The table lists the elastic constant C33, elastic constant C44 and volume per atom of 13 crystals of space group R-3, calculated with PBEsol in the unnamed code.

| crystal | C33 (GPa) | C44 (GPa) | volume per atom (Å³) |
|---|---|---|---|
| La2MgSiO6 | 351.42 | 88.3 | 10.942 |
| La2MnCoO6 | 289.76 | 64.9 | 11.291 |
| V6Mo | 276.97 | 70.6 | 13.272 |
| Li2NbSbO6 | 265.85 | 116.4 | 10.504 |
| La2CdSiO6 | 263.20 | 31.2 | 12.184 |
| MgNiO3 | 258.47 | 92.4 | 9.310 |
| La2MnCdO6 | 224.60 | 24.4 | 12.677 |
| AlGaS3 | 169.88 | 31.8 | 17.513 |
| AlGaSe3 | 129.85 | 19.5 | 20.796 |
| La2HfPbO6 | 119.29 | 39.0 | 15.980 |
| MgGeSe3 | 88.53 | 17.6 | 22.232 |
| Ag6TeO6 | 71.75 | 24.0 | 14.088 |
| NbGaCl6 | 20.71 | 9.9 | 26.165 |

The volume per atom is largest for NbGaCl6, at 26.165 Å³, and smallest for MgNiO3, at 9.310 Å³. The elastic constant C44 and the volume per atom tend to move in opposite directions: a higher elastic constant C44 usually comes with a smaller volume per atom. La2HfPbO6 and La2MnCdO6 run counter to this tendency. The elastic constant C44 of La2HfPbO6 (39.0 GPa) exceeds that of La2MnCdO6 (24.4 GPa), whereas the volume per atom of La2HfPbO6 (15.980 Å³) is larger than that of La2MnCdO6 (12.677 Å³). For the 3 entries that contain gallium, the mean volume per atom comes to 21.491 Å³. The other entries average 13.248 Å³.